The table below lists the degree of spin polarisation near the Fermi level, density of states near the Fermi level and maximum atomic spin moment of 9 crystals that contain iron, calculated with r2SCAN in GPAW 26.7.0. The geometries used were taken from prior relaxations with rev-vdW-DF2. Unlike the other columns, the mean atomic mass came directly from the composition.

| crystal | structure | degree of spin polarisation (%) | mean atomic mass (u) | DOS within 0.2 eV of the Fermi level (states/eV per atom) | max. spin moment of an atom (μB) |
|---|---|---|---|---|---|
| FeCl2 | CdI2 type | 100 | 42 | 0.67 | 3.5 |
| FeCl2 | R-3m | 100 | 42 | 0.71 | 3.5 |
| NbFeSe2S2 | P2/m | 63 | 62 | 0.35 | 1.1 |
| MnFeSe2 | P-4m2 | 13 | 67 | 0.42 | 2.5 |
| FeNiSe2 | P-4m2 | 4 | 68 | 0.83 | 2.9 |
| FeBr2 | CdI2 type | 100 | 72 | 0.78 | 3.5 |
| NbFeSe4 | P-6m2 | 22 | 77 | 0.50 | 2.4 |
| NbFeTe2Se2 | P2/m | 5 | 94 | 0.61 | 2.5 |
| InFeTeSe | P3m1 | 51 | 94 | 0.43 | 2.9 |

As a rule, where the density of states near the Fermi level was higher, the maximum atomic spin moment was larger too. Against the tendency, FeNiSe2 shows a higher density of states near the Fermi level than FeCl2 (CdI2 type) (0.83 states/eV per atom vs. 0.67 states/eV per atom), while its maximum atomic spin moment is smaller (2.9 μB vs. 3.5 μB). Comparing NbFeTe2Se2 with InFeTeSe gave one more exception. For NbFeTe2Se2, the density of states near the Fermi level was higher (0.61 states/eV per atom as opposed to 0.43 states/eV per atom), whereas the maximum atomic spin moment was smaller (2.5 μB as opposed to 2.9 μB). The 6 crystals that contain selenium had a mean density of states near the Fermi level of 0.52 states/eV per atom, the others one of 0.72 states/eV per atom. The upper end of the density of states near the Fermi level range was 0.83 states/eV per atom, for FeNiSe2. The lower end was 0.35 states/eV per atom, for NbFeSe2S2.